**Computed formation energy and lattice parameter a for crystals of space group P-42_1c**

Below are 12 crystals of space group P-42_1c. The formation energy and lattice parameter a shown for them are PBEsol results from VASP.

| crystal | formation energy (eV/atom) | a (Å) |
|---|---|---|
| Pd4S | -0.23 | 5.10 |
| Pd4Se | -0.17 | 5.22 |
| In4S | -0.07 | 6.14 |
| In4Te | 0.00 | 6.69 |
| Na3PS4 | -0.91 | 6.89 |
| Na3AsS4 | -0.77 | 6.97 |
| Sc2O3 | -3.45 | 7.17 |
| Na3PSe4 | -0.74 | 7.22 |
| Na3AsSe4 | -0.68 | 7.28 |
| In2O3 | -1.47 | 7.32 |
| Y2O3 | -3.45 | 7.73 |
| Bi2O3 | -1.27 | 7.77 |

In the table, Bi2O3 has the largest lattice parameter a. That value is 7.77 Å. At the other end sits Pd4S, with 5.10 Å. Now compare the formation energy with the lattice parameter a. Crystals whose formation energy is higher mostly have a smaller lattice parameter a. This is a tendency, not a strict rule. Not every pair follows this. For In4Te, the formation energy is 0.00 eV/atom, above the -0.23 eV/atom of Pd4S. But the lattice parameter a of In4Te is 6.69 Å, which is larger than the 5.10 Å of Pd4S. The same thing happens with Na3AsSe4 and Na3PS4. Na3AsSe4 has a formation energy of -0.68 eV/atom, and Na3PS4 has -0.91 eV/atom. That gives Na3AsSe4 the higher formation energy. But in lattice parameter a it is 7.28 Å against 6.89 Å, so Na3AsSe4's lattice parameter a is larger.